Calculated electron affinity and minimum direct gap for single layers that contain selenium

Each row is one of 9 single layers that contain selenium. The columns give the electron affinity and minimum direct gap. These are calculated values, obtained with HSEsol in VASP. Structure relaxation was done with PBE+D3(BJ) prior to the calculations listed here.

| crystal | electron affinity (eV) | minimum direct gap (eV) |
|---|---|---|
| SnSe2 | 5.157 | 1.8 |
| ZrSe2 | 5.058 | 1.8 |
| ZrHfSe4 | 5.040 | 1.0 |
| HfSeS | 4.952 | 1.5 |
| Sb2TeSe2 | 4.622 | 1.3 |
| MoSe2 | 3.672 | 2.1 |
| As2Se3 | 3.611 | 2.5 |
| WMoSe4 | 3.596 | 2.1 |
| GaSe | 3.526 | 3.0 |

SnSe2 has the largest electron affinity in the table, 5.157 eV. GaSe has the smallest electron affinity, 3.526 eV. Crystals with a larger minimum direct gap mostly have a smaller electron affinity. There are exceptions. One exception is SnSe2. It has a larger minimum direct gap than Sb2TeSe2 (1.8 eV against 1.3 eV), but its electron affinity is larger (5.157 eV against 4.622 eV).